Results for crystals of four elements: maximum atomic spin moments

Using SIESTA 5.4.2 at the PBEsol level, we calculated the maximum atomic spin moments of 12 crystals of four elements. The values are listed below. The geometries come from an earlier relaxation with PBE. The mean atomic mass is not a result of the calculations. It follows directly from the chemical formula.

| crystal | max. spin moment of an atom (μB) | mean atomic mass (u) |
|---|---|---|
| NbRuPb2O6 (P4/mcc) | 0.584 | 70.4 |
| NbRuPb2O6 (P4/mbm) | 0.648 | 70.4 |
| Ti4CoNiCu2 (P4mm) | 0.931 | 54.5 |
| Ba3Ru2SnO9 (Cmmm) | 1.355 | 58.5 |
| HfTiMo2O8 (Pmmm) | 1.524 | 45.5 |
| ZrHfMo2O8 (P2/m) | 1.672 | 49.1 |
| CrFeNi2P2 (P-62m) | 1.984 | 47.9 |
| ZrFe3Mo3Si6 (Cmm2) | 2.092 | 55.0 |
| ZrTiCrN3 (Imm2) | 2.322 | 38.9 |
| Ba4FeNiO8 (Pc) | 2.765 | 56.6 |
| Ba2CrCuF8 (Fmmm) | 3.463 | 45.2 |
| K2FeAgF6 (Fm-3m) | 4.136 | 35.6 |

The maximum atomic spin moment and the mean atomic mass broadly move in opposite directions. A crystal with a larger maximum atomic spin moment will usually have a lower mean atomic mass, though not always. The trend does not hold everywhere. Compare Ba4FeNiO8 and HfTiMo2O8, with a maximum atomic spin moment of 2.765 μB and 1.524 μB respectively. Although Ba4FeNiO8 has the larger maximum atomic spin moment, its mean atomic mass of 56.6 u is higher than the 45.5 u found for HfTiMo2O8. The largest maximum atomic spin moment here is that of K2FeAgF6, 4.136 μB, and the smallest is found for NbRuPb2O6 (P4/mcc), 0.584 μB. For the 3 crystals that contain ruthenium, the mean maximum atomic spin moment comes to 0.862 μB. For all other crystals it is 2.321 μB.